The following table collects calculated mean nearest-neighbour distance and surface energy for 8 films that contain calcium. We obtain them with SevenNet-0+D3(BJ) in SevenNet.

| crystal | crystal structure | film | mean nearest-neighbour distance (Å) | surface energy (J/m²) |
|---|---|---|---|---|
| CaF2(010) | Pnma | 3.6 Å | 2.24 | 0.57 |
| Sr3Ca2O5(010) | C2/m | 3.5 Å | 2.24 | 1.13 |
| CaIn2P2(11-20) | P6_3/mmc | 4.0 Å | 2.58 | 0.84 |
| Ca3BN3(110) | P4/mmm | 10.0 Å | 1.88 | 0.77 |
| Ca4SbAsO(100) | I4mm | 4.6 Å | 2.54 | 0.88 |
| Ca4SiGe(101) | P4/mmm | 8.2 Å | 3.05 | 0.59 |
| BaCaS2(11-20) | R-3m | 8.5 Å | 2.81 | 0.89 |
| CaHfO2F2(11-20) | R3m | 7.4 Å | 2.09 | 0.94 |

Of all entries, Sr3Ca2O5(010) has the highest surface energy, at 1.13 J/m², and CaF2(010) the lowest surface energy, at 0.57 J/m². Knowing the mean nearest-neighbour distance of a crystal in this table tells us little about its surface energy.